### Computed values: extinction coefficient at 193 nm and refractive index at 589 nm of crystals of three elements

In this example, VASP and r2SCAN (shifted to the HSE06 gap) were used to calculate the extinction coefficient at 193 nm and refractive index at 589 nm for 8 crystals of three elements, and the results are collected in the table below.

\begin{tabular}{lrrr}
\hline
crystal & structure & extinction coefficient at 193 nm & refractive index at 589 nm \\
\hline
Ta2PdO6 & P-42\_1m & 1.415 & 1.574 \\
Ca3SiO & Pm-3m & 1.584 & 3.057 \\
Ta2ZnO6 & P4\_2/mnm & 1.403 & 2.218 \\
ZnGeO3 & R3c & 0.287 & 1.965 \\
Cu2GeS3 & Cc & 1.573 & 3.394 \\
Al3Ga5C6 & Pm & 2.153 & 3.049 \\
SrSiO3 & cubic perovskite & 0.088 & 1.871 \\
CdSnP2 & P-4m2 & 2.601 & 3.341 \\
\hline
\end{tabular}

A quick scan shows that the refractive index at 589 nm ranges from 1.574 for Ta2PdO6 up to 3.394 for Cu2GeS3. Next, compare refractive index at 589 nm and extinction coefficient at 193 nm. In this table, a higher refractive index at 589 nm usually goes along with a higher extinction coefficient at 193 nm. Exceptions do occur, such as ZnGeO3 compared with Ta2PdO6. With 1.965 against 1.574, ZnGeO3 has the higher refractive index at 589 nm, but its extinction coefficient at 193 nm (0.287) is lower than that of Ta2PdO6 (1.415). Here is another way to group the data. Taking only the 5 crystals that contain oxygen, the mean refractive index at 589 nm is 2.137. All the others give 3.261.